### Volumes per atom, crystals that contain sulfur

This table gives 10 crystals that contain sulfur with their volumes per atom, calculated in VASP with r2SCAN+rVV10. The mean atomic mass is fixed by the formula and is not a result of the runs.

```
crystal                    mean atomic mass (u)  volume per atom (Å³)
MgPbS3 (cubic perovskite)                 65.54                  26.3
PbS2 (fluorite)                           90.44                  25.0
BiS2 (P6_3/mmc)                           91.03                  24.3
PbS (CsCl type)                          119.63                  23.7
ZnS (zinc blende)                         48.72                  19.4
PtS2 (CdI2 type)                          86.40                  18.7
WS2 (rutile)                              82.65                  18.3
WS2 (CdI2 type)                           82.65                  18.1
PtS2 (R3m)                                86.40                  17.8
WS2 (fluorite)                            82.65                  16.7
```

Volume per atom is largest for MgPbS3 (26.3 Å³) and smallest for WS2 (fluorite) (16.7 Å³). Here mean atomic mass says little about volume per atom. Crystals that contain lead (3 of them) average 25.0 Å³ in volume per atom. The others average 19.0 Å³.